The table below lists Poisson's ratio and density for 16 crystals of space group P-43m. All values are calculated, using SevenNet-0 in SevenNet.

```
crystal      Poisson's ratio  density (g/cm³)
Cu4ICl3               0.4117              4.7
V4Fe4BiSb3            0.4512              8.3
Ge3Sn5                0.3704              5.3
ZnCd3Te4              0.3637              5.5
Si5Ge3                0.3013              3.5
Na3Li4AgS4            0.3558              2.4
NaLi4Ag3S4            0.3669              3.7
Ti4Ni3PtGe4           0.3943              7.4
Al3InP4               0.3194              3.0
ZnCd3O4               0.3936              6.1
Ga3InAs4              0.3095              5.1
Zn3CdO4               0.3803              5.7
Zn4SO3                0.3563              5.0
BeCu3S4               0.4018              4.0
BeCu3Te4              0.4723              6.0
Ti4NiPt3Ge4           0.4138              9.0
```

There is a rough trend. A higher density mostly comes with a higher Poisson's ratio. The trend breaks for ZnCd3Te4 and BeCu3S4. Their densities are 5.5 g/cm³ and 4.0 g/cm³, their Poisson's ratios 0.3637 and 0.4018. So ZnCd3Te4 has the higher density but a lower Poisson's ratio. Another case is Ga3InAs4 against NaLi4Ag3S4. With 5.1 g/cm³ against 3.7 g/cm³, Ga3InAs4 has the higher density. Even so, its Poisson's ratio is lower: 0.3095 for Ga3InAs4 and 0.3669 for NaLi4Ag3S4.

Not all of these crystals may be possible to make. The calculations do not show that, and some exist only on paper.